**Maximum gap near the Fermi level, maximum shift of a host atom and defect formation energy across point defects in crystals that contain silicon**

Below are 10 point defects in crystals that contain silicon. For each one, the table gives maximum gap near the Fermi level, maximum shift of a host atom and defect formation energy. The values come from PBE calculations in GPAW 26.7.0.

| crystal | crystal structure | defect | max. gap near the Fermi level (eV) | max. shift of a host atom (Å) | defect formation energy (eV) |
|---|---|---|---|---|---|
| SiGe | Pmma | Si-on-Ge antisite, cell of 32 atoms | 0.3 | 0.045 | -0.048 |
| Si3Ge5 | P-43m | Si-on-Ge antisite (next to 4 Ge), cell of 32 atoms | 0.4 | 0.044 | -0.023 |
| Si4Ge3 | Cm | Si-on-Ge antisite (site 1 of 6), cell of 28 atoms | 0.6 | 0.047 | 0.042 |
| Si3Ge2 | R3m | Li interstitial, cell of 41 atoms | 0.5 | 0.104 | 0.298 |
| Si5Ge7 | Cm | H interstitial, cell of 25 atoms | 0.2 | 0.525 | 1.394 |
| TiPtSi | half-Heusler | Pt vacancy, cell of 23 atoms | 0.6 | 0.281 | 3.320 |
| Si2Ge | I-4m2 | Si interstitial, cell of 31 atoms | 0.6 | 0.109 | 3.663 |
| Zr2SiGeO8 | Cmm2 | O vacancy (site 4 of 4), cell of 23 atoms | 2.5 | 0.732 | 4.308 |
| SiC | Imm2 | Si vacancy, +2.25% biaxial strain in the (110) plane, cell of 31 atoms | 0.2 | 0.245 | 7.431 |
| Si3Ge3N8 | Imm2 | Si vacancy (4-fold site), cell of 27 atoms | 1.7 | 0.468 | 8.635 |

Sort the crystals by maximum shift of a host atom. The defect formation energy then mostly rises along the list. So a larger maximum shift of a host atom tends to go with a higher defect formation energy. The tendency does not hold for the H interstitial in Si5Ge7 and the Si vacancy in SiC. The maximum shift of a host atom is 0.525 Å for the H interstitial in Si5Ge7 and 0.245 Å for the Si vacancy in SiC. The defect formation energy is 1.394 eV for the H interstitial in Si5Ge7 and 7.431 eV for the Si vacancy in SiC, so lower for the H interstitial in Si5Ge7.